## Band gaps of crystals that contain gallium

The band gaps shown here for 18 crystals that contain gallium were not measured but calculated, with WC as implemented in FLEUR. The calculations used structures that had previously been relaxed with PBE. The mean atomic mass required no calculation of the crystal and was obtained from the formula alone.

| crystal | structure | band gap (eV) | mean atomic mass (u) |
|---|---|---|---|
| AlGaBN3 | P3m1 | 2.9 | 24.9 |
| Sc2AlGaO6 | R3 | 4.5 | 28.3 |
| ScGaO3 | P6_3/mmc | 2.6 | 32.5 |
| Al2GaP3 | P3m1 | 1.5 | 36.1 |
| Al2GaInN4 | P3m1 | 1.0 | 36.8 |
| GaAlP2 | P-4m2 | 1.5 | 39.7 |
| SrYGaO4 | I4mm | 3.7 | 44.3 |
| Ga2PN | P3m1 | 0.0 | 46.1 |
| GaSbN2 | P3m1 | 0.2 | 54.9 |
| ScGa | CsCl type | 0.0 | 57.3 |
| GaInP2 | Cm | 0.7 | 61.6 |
| Al2Ga4Sb3P3 | P-4m2 | 0.2 | 65.9 |
| GaInAsN | R3m | 0.0 | 68.4 |
| GaPSe4 | I-4 | 1.4 | 69.4 |
| CeGa6Pd | P4/mmm | 0.0 | 83.1 |
| GaInAs2 | P-4m2 | 0.0 | 83.6 |
| GdGa2Ni | Cmmm | 0.0 | 88.8 |
| ZnGaInTe4 | I-4 | 0.8 | 108.6 |

The mean atomic mass and the band gap tended to move in opposite directions: where the mean atomic mass was higher, the band gap was usually smaller. An exception to this tendency was ZnGaInTe4: its mean atomic mass was higher than that of Ga2PN (108.6 u against 46.1 u), yet its band gap was larger (0.8 eV against 0.0 eV). GaPSe4 and GaSbN2 also departed from the tendency: the mean atomic mass of GaPSe4 was higher (69.4 u compared with 54.9 u), but its band gap (1.4 eV) was larger than the band gap of GaSbN2 (0.2 eV). Averaged over the 3 crystals that contain oxygen, the band gap was 3.6 eV, compared with 0.7 eV for the remaining crystals.